Calculated work function and surface energy for films that contain gallium

What follows are calculated work function and surface energy for 12 films that contain gallium. I did the calculations in GPAW at the PBE level.

```
crystal,crystal structure,film,work function (eV),surface energy (J/m²)
AlGaBiAs(11-20),R3m,6.5 Å,4.59,0.41
Ti2GaAs3(11-20),P-6m2,3.6 Å,4.94,0.69
NbGa3(100),I4/mmm,5.7 Å,4.38,1.55
Nb3Ga2(100),P4/mbm,3.5 Å,4.21,2.31
Ga2NiSe4(101),I-42m,14.8 Å,5.39,0.38
GaInTe2(11-20),R-3m,6.4 Å,4.40,0.27
GaFe3(111),Cu3Au type,6.3 Å,4.77,1.88
CaGa2C2(110),P2/m,7.7 Å,3.67,0.34
BaGaCu2(11-20),R-3m,8.7 Å,3.04,0.74
Zr3Ga2(100),P4/mbm,11.0 Å,3.69,1.98
Ga3Ni2(0001),P-3m1,9.9 Å,4.26,1.35
LiGa2Ru(110),Heusler,10.7 Å,4.18,0.97
```

The spread in work function is set by Ga2NiSe4(101), at 5.39 eV, and BaGaCu2(11-20), at 3.04 eV. Work function and surface energy don't seem to be connected here in any obvious way.